Shear modulus, mean nearest-neighbour distance and elastic constant C44 across crystals that contain yttrium

For 10 crystals that contain yttrium, the shear modulus, mean nearest-neighbour distance and elastic constant C44 given here were computed with MACE-MPA-0, using MACE.

```
crystal            shear modulus (GPa)  mean nearest-neighbour distance (Å)  C44 (GPa)
CaYMg4 (F-43m)                      24                                3.227       26.0
NaYBi (I4/mmm)                      23                                3.109       17.4
YZr2Ti (P3m1)                       27                                3.076       26.8
Y2Mg3Bi4 (P-43m)                     4                                3.022        1.6
YBiTeO2 (I4mm)                      31                                2.520       16.2
Y2SeO2 (P-3m1)                      55                                2.433       62.6
NdYO3 (P3m1)                        31                                2.333       69.6
YAgO2 (P-6m2)                       19                                2.319       28.2
YZrCo6B4 (P6/mmm)                  118                                2.189      144.5
BaYCuRuO5 (P4mm)                    45                                2.123       28.8
```

The elastic constant C44 and the shear modulus move largely in step, and a higher shear modulus is found mostly among the crystals whose elastic constant C44 is higher. Compare YAgO2 with YBiTeO2. The former has the higher elastic constant C44, 28.2 GPa against 16.2 GPa, but its shear modulus is lower, 19 GPa against 31 GPa. No crystal here exceeds YZrCo6B4 in elastic constant C44, and none falls below Y2Mg3Bi4, whose value of 1.6 GPa compares with 144.5 GPa for YZrCo6B4. The 3 crystals that contain bismuth have a mean elastic constant C44 of 11.7 GPa, while the remaining ones average 55.2 GPa.